## Longitudinal speed of sound and mean nearest-neighbour distance of crystals of space group Pmmm

The following table contains calculated longitudinal speed of sound and mean nearest-neighbour distance for 19 crystals of space group Pmmm. The calculations used PBEsol as implemented in the unnamed plane-wave code.

| crystal | longitudinal speed of sound (km/s) | mean nearest-neighbour distance (Å) |
|---|---|---|
| Ag3Pt | 3.986 | 2.8039 |
| HfTa3C4 | 6.617 | 2.2245 |
| AlNiCuIr | 5.341 | 2.5072 |
| AlFeNiIr | 5.415 | 2.5557 |
| ZnAgPt2 | 4.072 | 2.7051 |
| AlCoNiIr | 5.354 | 2.5589 |
| AlCuPd2 | 5.329 | 2.5532 |
| NiCu2Pd3Sn2 | 4.655 | 2.6833 |
| Ni7Cu4PdSn4 | 4.981 | 2.5982 |
| Sr2ScMnO5F | 7.243 | 2.0693 |
| Sc3GaN4 | 8.947 | 2.1874 |
| Hf3VN4 | 6.255 | 2.1878 |
| Sr2MnInO5F | 6.358 | 2.0774 |
| Cu2AuPd6Sn3 | 4.447 | 2.7533 |
| MnZnNiRh | 5.508 | 2.5270 |
| NiCuO2 | 6.061 | 1.8719 |
| ZrHfTi2N4 | 7.918 | 2.1851 |
| NiCuPdSn | 4.905 | 2.6548 |
| Sc3InN4 | 8.378 | 2.2349 |

Ag3Pt has the largest mean nearest-neighbour distance in the table, 2.8039 Å. The smallest value, 1.8719 Å, belongs to NiCuO2. In general, the longitudinal speed of sound is lower where the mean nearest-neighbour distance is larger. Sc3InN4 and NiCuO2 are one exception. Sc3InN4 has the larger mean nearest-neighbour distance of the two, 2.2349 Å compared with 1.8719 Å, while its longitudinal speed of sound, 8.378 km/s, is higher than that of NiCuO2, 6.061 km/s.